For 9 sheets that contain tellurium, we calculated the mean nearest-neighbour distance and energy above the bulk with PBE+D3(BJ), using GPAW. The results are given below.

```
crystal              form  mean nearest-neighbour distance (Å)  energy above the bulk (J/m²)
TaTeS            2 layers                                 2.58                          0.65
ZrTe2            4 layers                                 2.88                          0.63
W2Mo2Te7S    single layer                                 2.66                          0.59
ZrTiTe2Se2   single layer                                 2.65                          0.53
InSbTe3          2 layers                                 2.97                          0.48
Bi2Te3           2 layers                                 3.09                          0.46
BiSb3Te3Se3  single layer                                 2.91                          0.43
ZrHf2TeS5    single layer                                 2.57                          0.38
Sn2TeSe2S    single layer                                 2.73                          0.37
```

Ordering the crystals by energy above the bulk does not produce a recognizable trend in the mean nearest-neighbour distance. The mean nearest-neighbour distance is largest for Bi2Te3 (3.09 Å) and smallest for ZrHf2TeS5 (2.57 Å).